**Point defects in crystals that contain carbon compared by defect formation energy, outward shift of the neighbours and maximum shift of a host atom**

None of the values below were measured. The defect formation energy, outward shift of the neighbours and maximum shift of a host atom of these 15 point defects in crystals that contain carbon were calculated with PET-MAD-S 1.6 in UPET.

```
crystal,crystal structure,defect,defect formation energy (eV),mean outward shift of neighbours (Å),max. shift of a host atom (Å)
In2CO,P3m1,"C vacancy, cell of 35 atoms",-1.481,0.06,0.350
TiNbC2,P4/mmm,"Ti-on-Nb antisite, cell of 32 atoms",-0.728,-0.02,0.026
Zr2Hf2CN3,R-3m,"Hf-on-Zr antisite, cell of 32 atoms",0.030,-0.03,0.035
ZrHfC2,P4/mmm,"Zr-on-Hf antisite, cell of 32 atoms",0.139,0.01,0.011
HfNbCN,P4/mmm,"Nb-on-Hf antisite, cell of 32 atoms",1.258,0.01,0.035
Ge3C,P3m1,"Ge vacancy (site 5 of 6), cell of 31 atoms",1.678,0.20,0.417
ZrTaCN,P3m1,"C-on-N antisite, cell of 36 atoms",1.876,-0.01,0.029
Si5Ge2C,Pm,"Si vacancy (site 3 of 5), cell of 31 atoms",2.028,0.23,0.630
TiMoC,P3m1,"C vacancy, cell of 26 atoms",2.356,0.04,0.084
Si5Ge2SnC4,Cm,"C vacancy (site 2 of 4), cell of 23 atoms",2.442,0.08,0.415
Nb2WCN2,P3m1,"Nb vacancy (next to 3 C and 3 N), cell of 23 atoms",3.623,0.06,0.098
SiC,Imm2,"Si-on-C antisite (site 1 of 3), cell of 30 atoms",3.726,0.29,0.434
Ta3CN2,P-6m2,"N vacancy, cell of 23 atoms",4.104,0.02,0.034
TiSiC2,R3m,"C-on-Ti antisite, cell of 64 atoms",4.319,-0.34,0.346
Ti2SnCN2,P3m1,"Sn-on-Ti antisite (next to 6 N), cell of 24 atoms",5.877,0.03,0.055
```

- Where the outward shift of the neighbours is larger, the maximum shift of a host atom is mostly larger too.
- The tendency has exceptions, among them the N vacancy in Ta3CN2 and the C-on-Ti antisite in TiSiC2. Although the outward shift of the neighbours of the N vacancy in Ta3CN2 is larger, at 0.02 Å against -0.34 Å, its maximum shift of a host atom is smaller: 0.034 Å against 0.346 Å.
- Looking at maximum shift of a host atom alone, the Si vacancy in Si5Ge2C leads with 0.630 Å, and the Zr-on-Hf antisite in ZrHfC2 trails with 0.011 Å.
- Among the 3 crystals that contain germanium, the mean maximum shift of a host atom is 0.487 Å. For all the others it is 0.128 Å.

Energies of the defects, all neutral, are given for atoms exchanged with the pure elements.